## Table of Sommerfeld coefficient, quasiparticle mass enhancement and maximum instantaneous d-shell moment for crystals of space group P-6m2

The Sommerfeld coefficient, quasiparticle mass enhancement and maximum instantaneous d-shell moment given here for 9 crystals of space group P-6m2 come from PBEsol+DMFT calculations in w2dynamics. All calculations use structures relaxed earlier with r2SCAN. The calculations assume a paramagnet at 600 K.

```
crystal     Sommerfeld coefficient γ (mJ/(K²·mol of atoms))  mass enhancement  max. instantaneous moment of a d shell (μB)
Cr3W2N5                                               3.843             2.056                                        2.542
TaPt6Mo                                               1.386             1.087                                        1.804
TiCu7                                                 1.509             1.282                                        1.721
WMoN2                                                 1.410             1.085                                        1.715
W3Mo2C5                                               0.419             1.025                                        1.703
VMoN2                                                 1.495             1.186                                        1.702
TaMoN2                                                1.319             1.089                                        1.682
NbMoN2                                                1.352             1.102                                        1.677
Sr2NiCuSb2                                            2.559             1.777                                        0.937
```

The quasiparticle mass enhancement is largest for Cr3W2N5 and smallest for W3Mo2C5, at 2.056 and 1.025. The quasiparticle mass enhancement mostly follows the Sommerfeld coefficient, being larger in crystals whose Sommerfeld coefficient is larger.

WMoN2 is an exception: its Sommerfeld coefficient is larger than that of TaMoN2 (1.410 mJ/(K²·mol of atoms) against 1.319 mJ/(K²·mol of atoms)), yet its quasiparticle mass enhancement is smaller (1.085 against 1.089). The quasiparticle mass enhancement falls at every step down the group: VMoN2 1.186, NbMoN2 1.102, TaMoN2 1.089. Crystals that contain molybdenum (6 in the table) average 1.096 in quasiparticle mass enhancement, the remaining ones 1.705.